We calculated the effective electron mass and minimum direct gap of 6 crystals that contain mercury with r2SCAN+D3(BJ), using GPAW 26.7.0. The results are collected in the table. All calculations started from structures that had been relaxed with PBE+D3(BJ). The mean atomic mass was not a result of the calculations. It follows from the formula.

| crystal | structure | electron mass (mₑ) | mean atomic mass (u) | minimum direct gap (eV) |
|---|---|---|---|---|
| HgPbSe2 | R3m | 0.61 | 141.4 | 0.8 |
| CdHgCl4 | P-4m2 | 0.33 | 75.8 | 2.4 |
| CdHgBr4 | P-4m2 | 0.32 | 105.4 | 2.2 |
| CdHgI4 | P-4m2 | 0.26 | 136.8 | 1.9 |
| HgPbTe2 | R3m | 0.25 | 165.7 | 0.8 |
| HgPbS2 | R3m | 0.24 | 118.0 | 1.4 |

On the whole, the minimum direct gap tended to be smaller where the mean atomic mass was higher. The trend did not hold for CdHgI4 and HgPbS2: CdHgI4 had the higher mean atomic mass (136.8 u, against 118.0 u for HgPbS2), but its minimum direct gap, 1.9 eV, was larger than that of HgPbS2, 1.4 eV. In the series CdHgCl4 2.4 eV, CdHgBr4 2.2 eV, CdHgI4 1.9 eV, where one element moved down its group, the minimum direct gap decreased at every step. Averaged over the 3 crystals that contain lead, the minimum direct gap was 1.0 eV. For the remaining crystals the mean was 2.2 eV.